Crystals that contain nickel: minimum optical phonon frequency and shear modulus

This table summarizes minimum optical phonon frequency and shear modulus of 13 crystals that contain nickel, as computed at the PET-OMat-S level with UPET 0.3.1.

```
crystal               min. optical phonon at Γ (cm⁻¹)  shear modulus (GPa)
Fe4Co3Ni (Im-3m)                                10.77                 43.7
Ti3VAl6Ni2 (P2/m)                               76.05                 58.0
Fe7Co6Ni (P2/m)                                 84.76                 60.2
NiF2 (rutile)                                   88.49                 45.6
GaNi6Bi (Pmm2)                                  91.17                 41.5
Cd2Co3Ni3N2 (P-4m2)                             97.24                 75.3
Mn2FeNi (P2/m)                                 107.82                 90.9
Mn2CoNi12Pt (I4/mmm)                           111.50                 88.0
Al3NiRu3 (Cm)                                  116.50                 89.9
MnAl2Ni3 (P4/mmm)                              137.62                 52.1
Ti2CoNiSi2 (Pmn2_1)                            139.85                 91.8
Mn3Fe2Ni3 (Pmmm)                               145.15                 83.2
MnFeCoNi (Pmm2)                                161.73                103.9
```

Among all entries, MnFeCoNi has the highest minimum optical phonon frequency at 161.73 cm⁻¹, while Fe4Co3Ni has the lowest at 10.77 cm⁻¹. The data show a tendency for minimum optical phonon frequency to be higher where shear modulus is higher.

An exception is Ti3VAl6Ni2, whose shear modulus of 58.0 GPa exceeds that of GaNi6Bi (41.5 GPa), yet whose minimum optical phonon frequency (76.05 cm⁻¹) is lower than that of GaNi6Bi (91.17 cm⁻¹). Likewise, Cd2Co3Ni3N2 shows a higher shear modulus than MnAl2Ni3 (75.3 GPa versus 52.1 GPa), while its minimum optical phonon frequency (97.24 cm⁻¹) is lower than that of MnAl2Ni3 (137.62 cm⁻¹). Crystals that contain manganese (5 in total) have a mean minimum optical phonon frequency of 132.76 cm⁻¹, against 88.10 cm⁻¹ for the others.